Computed degree of spin polarisation near the Fermi level, net spin moment per atom and density of states near the Fermi level, crystals of three elements

I ran HSE06 calculations in the unnamed code for 9 crystals of three elements and collected their degree of spin polarisation near the Fermi level, net spin moment per atom and density of states near the Fermi level in the table below. Unlike the other columns, the mean atomic mass follows directly from the formula.

```
crystal            degree of spin polarisation (%)  net moment per atom (μB)  DOS within 0.2 eV of the Fermi level (states/eV per atom)  mean atomic mass (u)
CoNiSe2 (R-3m)                                  78                      0.25                                                      0.058                    69
VSnO2 (R-3m)                                     9                      0.49                                                      0.107                    50
CaCo2O6 (P-31m)                                100                      0.44                                                      0.135                    28
Al4CoNi3 (P4/mmm)                                0                      0.22                                                      0.213                    43
NiAgO2 (R-3m)                                  100                      0.25                                                      0.276                    50
CaRh2O6 (P-31m)                                100                      0.44                                                      0.335                    38
Cr2AlN (P6_3/mmc)                                2                      1.44                                                      0.336                    36
Fe2PdPt5 (I4/mmm)                               25                      1.31                                                      0.392                   149
Fe2CoSi (F-43m)                                 58                      1.64                                                      0.604                    50
```

As a rule in this table, a higher density of states near the Fermi level goes together with a larger net spin moment per atom. An exception is NiAgO2: its density of states near the Fermi level is higher than that of VSnO2 (0.276 states/eV per atom against 0.107 states/eV per atom), yet its net spin moment per atom is smaller (0.25 μB against 0.49 μB). The density of states near the Fermi level is almost equal for CaRh2O6 and Cr2AlN, 0.335 states/eV per atom against 0.336 states/eV per atom, yet the net spin moment per atom differs clearly, 0.44 μB against 1.44 μB. The density of states near the Fermi level ranges from 0.058 states/eV per atom for CoNiSe2 to 0.604 states/eV per atom for Fe2CoSi.